### Crystals with the fcc structure: density and volume per atom

Here are 17 crystals with the fcc structure. For each one the table gives the density and volume per atom. These are calculated values, from HSE06 runs in the unnamed plane-wave code.

| crystal | density (g/cm³) | volume per atom (Å³) |
|---|---|---|
| In | 7.1 | 26.8 |
| K | 0.9 | 74.3 |
| Zn | 7.2 | 15.1 |
| Rb | 1.5 | 92.0 |
| Ni | 9.1 | 10.7 |
| Cu | 8.8 | 11.9 |
| Ga | 6.2 | 18.6 |
| Pd | 11.9 | 14.9 |
| Bi | 11.2 | 30.9 |
| Cs | 1.8 | 123.1 |
| Ag | 10.0 | 17.9 |
| Sn | 7.2 | 27.3 |
| Al | 2.8 | 16.2 |
| Na | 1.0 | 37.8 |
| Sr | 2.5 | 58.6 |
| Ca | 1.5 | 43.1 |
| Hf | 13.0 | 22.7 |

Cs has the largest volume per atom in the table, at 123.1 Å³. Ni has the smallest volume per atom, at 10.7 Å³. Compare the volume per atom with the density. In most cases the crystal whose volume per atom is larger has the lower density.

Bi is an exception. Its volume per atom is larger than that of Al (30.9 Å³ against 16.2 Å³). Yet its density is higher: 11.2 g/cm³ against 2.8 g/cm³. Bi has the larger volume per atom, yet it is the denser of the two. The reason is mass. Its atoms are heavier on average, 209.0 u against 27.0 u for Al. Density is mean atomic mass over volume per atom, so this settles it.